### C-axis product of resistivity and mean free path and density of states near the Fermi level of crystals of two elements

This table holds calculated c-axis product of resistivity and mean free path and density of states near the Fermi level for 9 crystals of two elements. The method was PBEsol, and the program was VASP 6.6.1.

| crystal | c-axis product of resistivity and mean free path (×10⁻¹⁶ Ω m²) | DOS within 0.2 eV of the Fermi level (states/eV per atom) |
|---|---|---|
| BaHg (CsCl type) | 14.02 | 0.7 |
| Cu2Pt (I4/mmm) | 10.35 | 0.4 |
| Ti2In (I4/mmm) | 14.05 | 1.1 |
| Pt2Si3 (P-3m1) | 11.36 | 0.4 |
| InPb (R-3m) | 9.70 | 0.5 |
| Cu3Si (I4/mmm) | 10.36 | 0.2 |
| Ti3Cu2 (I4/mmm) | 19.61 | 1.1 |
| Zr2Cd (I4/mmm) | 15.42 | 0.8 |
| Ti2O (CdI2 type) | 10.56 | 0.4 |

BaHg and Ti2In match in c-axis product of resistivity and mean free path (14.02 ×10⁻¹⁶ Ω m² against 14.05 ×10⁻¹⁶ Ω m²) but not in density of states near the Fermi level (0.7 states/eV per atom against 1.1 states/eV per atom). Broadly, density of states near the Fermi level rises with c-axis product of resistivity and mean free path. The tendency fails for Pt2Si3 and InPb: c-axis product of resistivity and mean free path 11.36 ×10⁻¹⁶ Ω m² against 9.70 ×10⁻¹⁶ Ω m², density of states near the Fermi level 0.4 states/eV per atom against 0.5 states/eV per atom. The crystal with the larger c-axis product of resistivity and mean free path, Pt2Si3, has the lower density of states near the Fermi level.